## Crystals of space group P4/mmm that contain sulfur: calculated maximum zone-centre phonon frequency without LO shift, minimum optical phonon frequency and mean nearest-neighbour distance

For 12 crystals of space group P4/mmm that contain sulfur, the maximum zone-centre phonon frequency without LO shift, minimum optical phonon frequency and mean nearest-neighbour distance were calculated in MACE at the MACE-MPA-0 level and are listed below.

```
crystal    max. phonon at Γ, no LO shift (cm⁻¹)  min. optical phonon at Γ (cm⁻¹)  mean nearest-neighbour distance (Å)
EuHfSO2                                  485.59                           -152.3                                2.329
GdTiSO2                                  448.87                           -184.9                                2.203
EuZrSO2                                  448.19                           -165.8                                2.359
EuTiSO2                                  406.53                           -192.8                                2.229
La2TiAlS6                                398.14                            -72.0                                2.526
NbSnPb2S6                                373.97                           -159.9                                2.627
NdTiSO2                                  367.47                           -187.0                                2.229
Sr2NbBiS6                                353.75                           -173.6                                2.708
La2NiSiS6                                327.14                           -119.8                                2.446
Gd4BiSbS4                                306.01                            -38.6                                2.897
Ge2SnS3                                  227.85                           -121.7                                2.719
PbSnS2                                   125.81                           -102.8                                2.967
```

Minimum optical phonon frequency and mean nearest-neighbour distance tend to rise together here, with some exceptions. Compare EuHfSO2 with Sr2NbBiS6. The minimum optical phonon frequency of EuHfSO2 is higher (-152.3 cm⁻¹ against -173.6 cm⁻¹), yet its mean nearest-neighbour distance (2.329 Å) is smaller than that of Sr2NbBiS6 (2.708 Å). Likewise, La2TiAlS6 shows a higher minimum optical phonon frequency than Ge2SnS3 (-72.0 cm⁻¹ vs. -121.7 cm⁻¹), while its mean nearest-neighbour distance is smaller (2.526 Å vs. 2.719 Å). The series EuTiSO2 -192.8 cm⁻¹, EuZrSO2 -165.8 cm⁻¹, EuHfSO2 -152.3 cm⁻¹ replaces one element by the next one down its group, and minimum optical phonon frequency grows at each step. Reading the table: phonon frequencies listed as negative are imaginary frequencies. Where one appears, the structure is not stable in this form.